Listed below are the substitution energy and distance to the site's neighbours of 10 gallium-doped crystals, as calculated with rev-vdW-DF2 in CP2K 2026.2.

\begin{tabular}{lrrrr}
\hline
crystal & crystal structure & defect & substitution energy (eV) & mean distance to neighbours (Å) \\
\hline
Si3C & P-4m2 & Ga-doped, +1.2\% biaxial strain in the (001) plane, cell of 32 atoms & 0.742 & 2.33 \\
PtSeS & P-3m1 & Ga-doped, cell of 24 atoms & -0.266 & 2.55 \\
Co4SiGe3 & R3 & Ga-doped, cell of 32 atoms & 0.243 & 2.67 \\
SnSe2 & – & Ga-doped, sheet, cell of 36 atoms & 0.631 & 2.67 \\
HfSnSe4 & P-3m1 & Ga-doped, cell of 24 atoms & 3.835 & 2.68 \\
TiTe2 & CdI2 type & Ga-doped, cell of 27 atoms & 2.311 & 2.86 \\
TaWTe4 & P-6m2 & Ga-doped, cell of 24 atoms & 1.383 & 2.86 \\
SnSb2Te4 & R-3m & Ga-doped, cell of 28 atoms & 0.227 & 3.11 \\
LiSb & P4/mmm & Ga-doped, cell of 32 atoms & 1.373 & 3.20 \\
La4Pb3 & I-43d & Ga-doped, cell of 28 atoms & 0.559 & 3.36 \\
\hline
\end{tabular}

The substitution energy does not follow the distance to the site's neighbours in any clear way in this set. Of all crystals here, Ga-doped PtSeS comes out with the lowest substitution energy, -0.266 eV. At the other end is Ga-doped HfSnSe4, with 3.835 eV. These are neutral defects. Their energies are calculated for atoms exchanged with the pure elements.